The table below holds elastic constant C12 and band gap for 14 crystals with the cubic perovskite structure. All values were calculated with PBEsol using Quantum ESPRESSO.

| crystal | C12 (GPa) | band gap (eV) |
|---|---|---|
| KPbBr3 | 6 | 1.4 |
| LiSrH3 | 11 | 1.6 |
| BaLiH3 | 15 | 2.1 |
| RbCdBr3 | 17 | 0.7 |
| NaCdCl3 | 20 | 1.7 |
| SrHfSe3 | 35 | 0.2 |
| CsHfF3 | 42 | 0.0 |
| KCoF3 | 61 | 0.0 |
| NaNbO3 | 73 | 1.6 |
| ScInO3 | 78 | 0.0 |
| ZrCdO3 | 90 | 0.0 |
| SrTaO3 | 91 | 0.0 |
| MgTaO3 | 102 | 0.0 |
| BaWO3 | 115 | 0.0 |

In most rows a higher elastic constant C12 goes with a smaller band gap. NaCdCl3 and KPbBr3 go against the trend. Elastic constant C12: 20 GPa and 6 GPa. Band gap: 1.7 eV and 1.4 eV, so the band gap of NaCdCl3 is larger. BaWO3 has the highest elastic constant C12 in the table, 115 GPa. KPbBr3 has the lowest, 6 GPa. Averaged over the 6 crystals that contain oxygen, the elastic constant C12 is 92 GPa. Over the rest it is 26 GPa.